For 14 crystals that contain titanium, the elastic constant C12 and maximum zone-centre phonon frequency without LO shift were computed at the MACE-MPA-0 level with MACE 0.3.16. The results are collected in the table.

| crystal | structure | C12 (GPa) | max. phonon at Γ, no LO shift (cm⁻¹) |
|---|---|---|---|
| Sr2TiRuS6 | I4/m | 59.11 | 381.1 |
| TiSiO4 | I-4m2 | 147.23 | 775.5 |
| TiTaRu2 | P4/mmm | 159.56 | 269.2 |
| HfTiN2O | I4mm | 134.84 | 652.7 |
| TiCu2O4 | spinel | 197.55 | 661.0 |
| TiNi4Si3 | R3 | 141.40 | 320.5 |
| TiAl2Ag | P4/mmm | 72.70 | 303.8 |
| TiCrC2 | P4/mmm | 202.13 | 550.0 |
| TiCuAgW | P4mm | 106.96 | 188.2 |
| Ba2SrTi3O9 | P-3m1 | 104.11 | 743.2 |
| TiBe2GeO6 | R3 | 111.97 | 710.5 |
| Sr2TiIrO6 | P4/mmm | 129.32 | 722.4 |
| TiZn2 | cubic Laves | 78.83 | 273.8 |
| TiNb3O8 | P-43m | 185.92 | 615.6 |

No clear relation between the maximum zone-centre phonon frequency without LO shift and the elastic constant C12 is apparent in this table. Although TiTaRu2 and TiZn2 have almost equal maximum zone-centre phonon frequencies without LO shift, 269.2 cm⁻¹ and 273.8 cm⁻¹, their elastic constants C12 are clearly different, at 159.56 GPa and 78.83 GPa. Among the crystals listed, TiCrC2 has the highest elastic constant C12, at 202.13 GPa, and Sr2TiRuS6 the lowest, at 59.11 GPa.